Listed below are 12 crystals that contain tin together with their density, minimum direct gap and formation energy, as calculated with WC using GPAW.

```
crystal,density (g/cm³),minimum direct gap (eV),formation energy (eV/atom)
Sn3N4 (I-43d),6.7,0.3,0.23
Sn3N4 (Fd-3m),7.4,0.5,0.08
Si5SnC6 (P31m),4.1,2.3,-0.06
Be2GeSnAs4 (I-4),5.1,0.8,-0.16
KSnSb (P6_3mc),4.3,0.4,-0.33
SnS2 (Fd-3m),4.4,1.2,-0.44
NbRhSn (half-Heusler),9.0,0.9,-0.52
GeSnO3 (cubic perovskite),6.2,2.4,-1.07
SnO2 (I4_1/amd),6.1,2.0,-1.67
CaSnO3 (cubic perovskite),5.3,2.8,-2.17
Ba3SnO4 (Amm2),6.2,2.3,-2.29
HfSnO4 (P-4m2),8.9,2.0,-2.56
```

For most pairs of crystals, the one with the higher formation energy has the smaller minimum direct gap. The comparison of Si5SnC6 with NbRhSn departs from the trend: the formation energy is -0.06 eV/atom for Si5SnC6 and -0.52 eV/atom for NbRhSn, but the minimum direct gap is 2.3 eV and 0.9 eV, so Si5SnC6 has the larger value. Averaged over the 5 crystals that contain oxygen, the formation energy is -1.95 eV/atom. For the remaining crystals the mean is -0.17 eV/atom.